Using GPAW 26.7.0 with GLLB-SC, we calculated the minimum direct gaps of 9 crystals that contain bromine, and the results are collected in the table. Before the calculations, each structure was relaxed with r2SCAN+D3(BJ). Unlike the other columns, the mean atomic mass comes directly from the formula, not from calculation.

```
crystal,structure,minimum direct gap (eV),mean atomic mass (u)
CdBr2,R-3m,4.9,90.74
InCuBr4,C2/m,2.2,83.00
CdGeBr6,R3,2.8,83.06
HgBr,I4/mmm,3.5,140.25
SnBr4,P-43m,3.9,87.67
BiBr3,C2/m,4.5,112.17
SnBr4,P2_1/c,4.5,87.67
Be4I5Br3,P1,7.0,75.86
BiSBr,Pnma,3.5,106.98
```

Be4I5Br3 has the largest minimum direct gap in the table, at 7.0 eV, and InCuBr4 the smallest, at 2.2 eV. Comparing minimum direct gap with mean atomic mass across the entries reveals no clear pattern.